For 9 crystals of space group Pmm2 that contain silicon, the volume per atom and density were calculated with PBE using the unnamed plane-wave code, and the table gives the results.

| crystal | volume per atom (Å³) | density (g/cm³) |
|---|---|---|
| Hf4TiTa3Si8 | 16.8 | 9.423 |
| HfNb3Si4 | 16.4 | 7.216 |
| HfTi2TaSi4 | 15.9 | 7.428 |
| Co2PtRuSi8 | 14.2 | 6.203 |
| Hf4Ta3VSi8 | 16.7 | 9.539 |
| Co2PdRuSi8 | 14.2 | 5.356 |
| CoPtIrRuSi8 | 14.9 | 7.153 |
| Co2NiRuSi8 | 13.5 | 5.144 |
| ZrTaMo2Si4 | 16.0 | 7.500 |

- At 9.539 g/cm³, the density of Hf4Ta3VSi8 is the highest in the set, and at 5.144 g/cm³, that of Co2NiRuSi8 is the lowest.
- The volume per atom and the density mostly rise together across the table.
- Hf4TiTa3Si8 and Hf4Ta3VSi8 run against this tendency: Hf4TiTa3Si8 has the larger volume per atom (16.8 Å³ against 16.7 Å³), yet its density is lower, 9.423 g/cm³ against 9.539 g/cm³.
- The density follows from mean atomic mass over volume per atom. For mass in u and volume in Å³, the factor 1.6605 converts the result to g/cm³.
- Replacing one element by the next heavier one in its group raises the density each time: Co2NiRuSi8 5.144 g/cm³, Co2PdRuSi8 5.356 g/cm³, Co2PtRuSi8 6.203 g/cm³.